Crystals that contain oxygen: band gap and mean nearest-neighbour distance

Calculated with MS2 in GPAW 26.7.0, the band gap and mean nearest-neighbour distance of 14 crystals that contain oxygen are collected in the table below. Whether every one of these crystals can actually be made is not something these calculations can show. Some of them exist only on paper.

```
crystal    structure  band gap (eV)  mean nearest-neighbour distance (Å)
BeSO4            I-4          7.663                                 1.50
SiO2          P3_221          6.255                                 1.63
HfO2        P4_2/nmc          4.784                                 2.07
TiO2          P3_221          3.992                                 1.82
GeO2        P4_12_12          3.658                                 1.77
GeO2          P3_121          3.641                                 1.77
Al4CN2O        I-42m          2.258                                 1.91
SiGe2SnO8        P-1          2.222                                 1.85
TiAg2WO6          R3          1.684                                 1.97
NiO        rock salt          0.578                                 2.09
LiBiO2      I4_1/amd          0.280                                 2.35
Ca3GeO         Pm-3m          0.251                                 2.56
CdO         wurtzite          0.000                                 2.19
LiO        rock salt          0.000                                 2.02
```

With a mean nearest-neighbour distance of 2.07 Å for HfO2 and 2.09 Å for NiO, the two are almost alike in this respect, while their band gaps of 4.784 eV and 0.578 eV differ clearly. The mean nearest-neighbour distance and the band gap tend to move in opposite directions: crystals with a larger mean nearest-neighbour distance mostly show a smaller band gap.

Compare HfO2 and SiGe2SnO8. Although the mean nearest-neighbour distance of HfO2 is larger (2.07 Å against 1.85 Å), its band gap (4.784 eV) is larger than the 2.222 eV of SiGe2SnO8. A further case runs counter to this pattern. Of the two, LiBiO2 has the larger mean nearest-neighbour distance (2.35 Å, against 2.02 Å for LiO), and still its band gap is larger, with 0.280 eV compared with 0.000 eV.